Crystals with the zinc-blende structure: bulk modulus, shear modulus, Poisson's ratio and lattice parameter a

The bulk modulus, shear modulus, Poisson's ratio and lattice parameter a shown below were not measured but calculated, with PW91 in VASP, for 8 crystals with the zinc-blende structure.

| crystal | bulk modulus (GPa) | shear modulus (GPa) | Poisson's ratio | a (Å) |
|---|---|---|---|---|
| GaAs | 61.3 | 41 | 0.23 | 5.7473 |
| CdS | 54.5 | 17 | 0.36 | 5.9295 |
| CuI | 39.6 | 15 | 0.33 | 6.0775 |
| CuCl | 50.1 | 11 | 0.40 | 5.4202 |
| HgS | 50.8 | 15 | 0.36 | 6.0052 |
| SiC | 212.3 | 188 | 0.16 | 4.3803 |
| BAs | 131.7 | 125 | 0.14 | 4.8189 |
| AlAs | 67.8 | 40 | 0.25 | 5.7304 |

There is a clear inverse trend between the lattice parameter a and the bulk modulus. On the whole, the crystals with a larger lattice parameter a show a lower bulk modulus. We should not expect the rule to hold for every pair. For GaAs and CuCl, the lattice parameter a values are 5.7473 Å and 5.4202 Å, so GaAs has the larger one, but the bulk modulus values are 61.3 GPa and 50.1 GPa, and the bulk modulus of GaAs is higher.

If we sort the table by lattice parameter a, CuI comes out on top with 6.0775 Å, and SiC sits at the bottom with 4.3803 Å. In BAs 4.8189 Å, AlAs 5.7304 Å, GaAs 5.7473 Å, one element is exchanged for the next heavier member of its group, and each exchange raises the lattice parameter a.